**Calculated formation energy, minimum direct gap and density for a set of crystals of space group Pmc2_1**

The following table presents the formation energy, minimum direct gap and density of 11 crystals of space group Pmc2_1, as calculated with PBEsol using SIESTA 5.4.2.

\begin{tabular}{lrrr}
\hline
crystal & formation energy (eV/atom) & minimum direct gap (eV) & density (g/cm³) \\
\hline
LiTeH & -0.426 & 1.9 & 3.3 \\
InAlN2 & -0.858 & 1.4 & 5.5 \\
LiInSnO4 & -1.655 & 0.2 & 6.0 \\
InAlSb2 & -0.091 & 0.5 & 5.0 \\
LiHS & -0.827 & 3.2 & 1.4 \\
CaF2 & -3.884 & 6.6 & 3.1 \\
ZnCdSnO4 & -1.449 & 0.7 & 7.2 \\
ZnCdSiO4 & -1.867 & 1.6 & 6.4 \\
ZnCdGeO4 & -1.468 & 1.0 & 7.0 \\
LiHSe & -0.695 & 2.5 & 2.7 \\
AlInP2 & -0.379 & 1.6 & 3.7 \\
\hline
\end{tabular}

The table shows a tendency for the density to decrease as the minimum direct gap increases, such that crystals with a larger minimum direct gap mostly have a lower density. One deviation concerns ZnCdSiO4 and InAlSb2. The minimum direct gap is larger for ZnCdSiO4, at 1.6 eV against 0.5 eV, but the density of ZnCdSiO4, 6.4 g/cm³, is higher than that of InAlSb2, 5.0 g/cm³.

The 4 crystals that contain oxygen have a mean density of 6.7 g/cm³, while the remaining crystals have a mean of 3.5 g/cm³. The series ZnCdSiO4 6.4 g/cm³, ZnCdGeO4 7.0 g/cm³, ZnCdSnO4 7.2 g/cm³, in which one element is exchanged for heavier members of its group, shows a density that increases at each step.